On the work function and density of states near the Fermi level of films that contain silicon

Below are the work function and density of states near the Fermi level of 9 films that contain silicon. All values were calculated with r2SCAN+rVV10 in the unnamed plane-wave code. The structures had been relaxed beforehand with r2SCAN.

```json
[
  {"crystal": "ZrHfCo4Si4(010)", "crystal structure": "C2/m", "film": "7.4 Å", "work function (eV)": 4.6, "DOS within 0.2 eV of the Fermi level (states/eV per atom)": 0.908},
  {"crystal": "NiSi(001)", "crystal structure": "P2_13", "film": "6.7 Å", "work function (eV)": 4.7, "DOS within 0.2 eV of the Fermi level (states/eV per atom)": 0.353},
  {"crystal": "Co2NiSi6(100)", "crystal structure": "I4/mmm", "film": "7.5 Å", "work function (eV)": 5.2, "DOS within 0.2 eV of the Fermi level (states/eV per atom)": 0.510},
  {"crystal": "Ti2NiPtSi2(100)", "crystal structure": "Pmn2_1", "film": "7.4 Å", "work function (eV)": 4.7, "DOS within 0.2 eV of the Fermi level (states/eV per atom)": 0.731},
  {"crystal": "CoIrSiGe(100)", "crystal structure": "P2_1", "film": "13.8 Å", "work function (eV)": 4.7, "DOS within 0.2 eV of the Fermi level (states/eV per atom)": 0.600},
  {"crystal": "NiPdSiGe(001)", "crystal structure": "P2_1", "film": "11.1 Å", "work function (eV)": 4.6, "DOS within 0.2 eV of the Fermi level (states/eV per atom)": 0.445},
  {"crystal": "HfCoNiSi2(010)", "crystal structure": "C2/m", "film": "5.5 Å", "work function (eV)": 4.7, "DOS within 0.2 eV of the Fermi level (states/eV per atom)": 0.831},
  {"crystal": "Sc2Pt3Si2(010)", "crystal structure": "Pbam", "film": "13.0 Å", "work function (eV)": 3.7, "DOS within 0.2 eV of the Fermi level (states/eV per atom)": 0.386},
  {"crystal": "NiPt3Si4(010)", "crystal structure": "P2_1/m", "film": "8.8 Å", "work function (eV)": 5.0, "DOS within 0.2 eV of the Fermi level (states/eV per atom)": 0.337}
]
```

The density of states near the Fermi level ranged from 0.337 states/eV per atom for NiPt3Si4(010) to 0.908 states/eV per atom for ZrHfCo4Si4(010). The values showed no evident connection between density of states near the Fermi level and work function. Across the table, the 4 crystals that contain cobalt had a mean density of states near the Fermi level of 0.712 states/eV per atom, and the others one of 0.450 states/eV per atom.